We consider 7 crystals that contain tellurium. Their maximum zone-centre phonon frequency without LO shift, effective electron mass and isotopically pure lattice thermal conductivity at 300 K, given in the table, are results of PBEsol calculations carried out in the unnamed code.

```
crystal      structure  max. phonon at Γ, no LO shift (cm⁻¹)  electron mass (mₑ)  lattice thermal conductivity at 300 K, single isotopes (W/(m K))
MgCd5Te4Se2       P3m1                                269.09                0.07                                                               3.4
MgZn4Te5         I-4m2                                294.39                0.10                                                              11.4
CdPb3Te2Se2        R3m                                140.47                0.17                                                               0.8
ZnIn2Te4           I-4                                181.73                0.09                                                               2.6
Zn6Te3Se2S        P3m1                                308.69                0.10                                                               7.5
In2CdTe4           I-4                                173.50                0.09                                                               2.0
Zn5Te2Se3          R3m                                234.66                0.08                                                              10.4
```

No clear tendency links the isotopically pure lattice thermal conductivity at 300 K with the effective electron mass in this set of crystals. The effective electron mass ranges from 0.07 mₑ for MgCd5Te4Se2 to 0.17 mₑ for CdPb3Te2Se2.